Crystals of space group R-3 that contain molybdenum: calculated formation energy and mean nearest-neighbour distance

For 13 crystals of space group R-3 that contain molybdenum, the table reports the formation energy and mean nearest-neighbour distance. All entries come from PBEsol calculations that we run in VASP 6.6.1.

```
crystal    formation energy (eV/atom)  mean nearest-neighbour distance (Å)
Al6MoO12                        −2.78                                1.866
Na2MoSiO6                       −2.25                                1.924
ZnMoO3                          −1.67                                1.984
CaMo6S8                         −0.98                                2.422
CrMo2N3                         −0.64                                2.070
LiMo6Se8                        −0.63                                2.523
Mo6SbSe8                        −0.48                                2.538
NiMo6Se8                        −0.44                                2.470
NdMo6Te8                        −0.42                                2.724
NbAl10Mo                        −0.25                                2.711
NbGa10Mo                        −0.15                                2.679
Al10CoMo                        −0.13                                2.661
Al10CuMo                        −0.05                                2.719
```

A higher formation energy mostly goes with a larger mean nearest-neighbour distance in this set. Al10CoMo and NdMo6Te8 illustrate a departure: the formation energy is −0.13 eV/atom for Al10CoMo and −0.42 eV/atom for NdMo6Te8, but the mean nearest-neighbour distance of Al10CoMo (2.661 Å) is smaller than that of NdMo6Te8 (2.724 Å). The largest mean nearest-neighbour distance belongs to NdMo6Te8 (2.724 Å) and the smallest mean nearest-neighbour distance to Al6MoO12 (1.866 Å). CrMo2N3 and LiMo6Se8 have nearly the same formation energy (−0.64 eV/atom and −0.63 eV/atom) but clearly different mean nearest-neighbour distance (2.070 Å and 2.523 Å).